Computed volume per atom, band gap and elastic constant C12 for crystals of space group P4/mmm that contain antimony

Listed here are the volume per atom, band gap and elastic constant C12 of 7 crystals of space group P4/mmm that contain antimony. Each value was computed with r2SCAN in the unnamed code.

```
crystal     volume per atom (Å³)  band gap (eV)  C12 (GPa)
Ba2GaSbO6                 13.278          0.633     100.00
Sr2GaSbO6                 12.369          1.274      96.18
GaPb2SbO6                 12.523          1.397     111.45
Gd4BiSbN4                 21.651          0.000      43.76
Gd4BiSbO4                 20.563          0.000      70.53
ScAl2GaSb4                24.275          0.000      69.10
YCd4SbO4                  17.879          0.330      86.42
```

GaPb2SbO6 has the highest elastic constant C12 in the table, 111.45 GPa. Gd4BiSbN4 has the lowest elastic constant C12, 43.76 GPa. A larger band gap goes with a higher elastic constant C12 in most cases here.

This does not hold for Sr2GaSbO6 and Ba2GaSbO6. Sr2GaSbO6 has the larger band gap of the two, 1.274 eV against 0.633 eV. Its elastic constant C12 of 96.18 GPa is lower than the 100.00 GPa of Ba2GaSbO6. The table can be split by whether the crystals contain gallium. The 4 that do have a mean elastic constant C12 of 94.18 GPa. The others have a mean of 66.90 GPa.